For 9 crystals of space group P6_3/mmc, the table reports density, maximum zone-centre phonon frequency without LO shift and minimum optical phonon frequency. All entries come from PBE calculations run in VASP.

```
crystal  density (g/cm³)  max. phonon at Γ, no LO shift (cm⁻¹)  min. optical phonon at Γ (cm⁻¹)
GaMo2                9.4                                   272                           -77.09
Sn2SN2               6.4                                   547                           -72.36
ScInSe3              4.8                                   294                            22.61
InAgO2               6.9                                   606                            28.34
SrAuAs               7.8                                   151                            48.36
RbF                  3.0                                   166                            59.90
Rh                  12.2                                   236                            89.07
MoP2                 5.3                                   563                            91.44
Ti3Ga                5.4                                   279                           133.00
```

Values of density range from 3.0 g/cm³ for RbF up to 12.2 g/cm³ for Rh. In this set, knowing the minimum optical phonon frequency of a crystal says little about its density. Sign convention: a negative value in the phonon frequency column marks an imaginary mode, and such a mode means the structure is unstable in this form.